Here we look at 8 crystals that contain gallium. Their minimum direct gaps, as listed below, are results of calculations with rev-vdW-DF2, performed in CP2K 2026.2. The geometry of each crystal was fixed in advance by a relaxation with PBE+D3(BJ). The mean atomic mass is included for comparison. It is fixed by the formula and is not a computed result.

| crystal | structure | mean atomic mass (u) | minimum direct gap (eV) |
|---|---|---|---|
| Al2Ga3B3N8 | Pmm2 | 25.5 | 1.9 |
| AlGa2B3N6 | P-6 | 23.6 | 2.6 |
| GaInS2 | R3m | 62.2 | 0.7 |
| Ga3InS4 | P3m1 | 56.5 | 1.0 |
| Ga2SeS | R3m | 62.6 | 0.8 |
| GaSe | R3m | 74.3 | 0.6 |
| Ga2In2Se3S | P3m1 | 79.8 | 0.5 |
| GaSe | P-6m2 | 74.3 | 0.6 |

The minimum direct gap ranges from 0.5 eV for Ga2In2Se3S to 2.6 eV for AlGa2B3N6. Broadly speaking, the mean atomic mass decreases as the minimum direct gap increases in this set, so that a larger minimum direct gap generally means a lower mean atomic mass.

The tendency does not hold for every pair. Compare Ga2SeS and GaInS2: Ga2SeS has the larger minimum direct gap (0.8 eV against 0.7 eV), while its mean atomic mass is higher (62.6 u against 62.2 u). Averaged over the 4 crystals that contain selenium, the minimum direct gap comes to 0.6 eV, compared with 1.6 eV for the others.